### Mean nearest-neighbour distance and energy above the bulk calculated for sheets that contain sulfur

For 14 sheets that contain sulfur we calculated the mean nearest-neighbour distance and energy above the bulk with PBE+D3(BJ), using GPAW. The results are collected in the table below.

| crystal | form | mean nearest-neighbour distance (Å) | energy above the bulk (J/m²) |
|---|---|---|---|
| HfNb3S8 | single layer | 2.483 | 0.531 |
| NbBiSe2S2 | single layer | 2.523 | 0.410 |
| TiVS4 | 2 layers | 2.365 | 0.609 |
| Ta2ZnS4 | 2 layers | 2.473 | 0.582 |
| NbWSn2S8 | 2 layers | 2.450 | 0.440 |
| Ga2In4Se5S | single layer | 2.531 | 0.309 |
| SnS2 | 2 layers | 2.580 | 0.326 |
| ZrSn3S8 | single layer | 2.569 | 0.334 |
| Sn2SeS3 | 3 layers | 2.604 | 0.343 |
| HfSnSe2S2 | single layer | 2.612 | 0.363 |
| Zr2Sn2Se3S5 | single layer | 2.561 | 0.375 |
| Zr2TeSeS2 | single layer | 2.627 | 0.428 |
| Pt3Se5S | single layer | 2.468 | 0.636 |
| Mo4Se7S | single layer | 2.485 | 0.550 |

- Pt3Se5S shows the highest energy above the bulk (0.636 J/m²) and Ga2In4Se5S the lowest (0.309 J/m²).
- Crystals with a higher energy above the bulk generally have a smaller mean nearest-neighbour distance.
- Zr2TeSeS2 and Ga2In4Se5S depart from this pattern: with 0.428 J/m² against 0.309 J/m², Zr2TeSeS2 has the higher energy above the bulk, yet its mean nearest-neighbour distance of 2.627 Å is larger than the 2.531 Å found for Ga2In4Se5S.
- Averaged over the 6 crystals that contain tin, the energy above the bulk is 0.363 J/m². For the other crystals the mean is 0.507 J/m².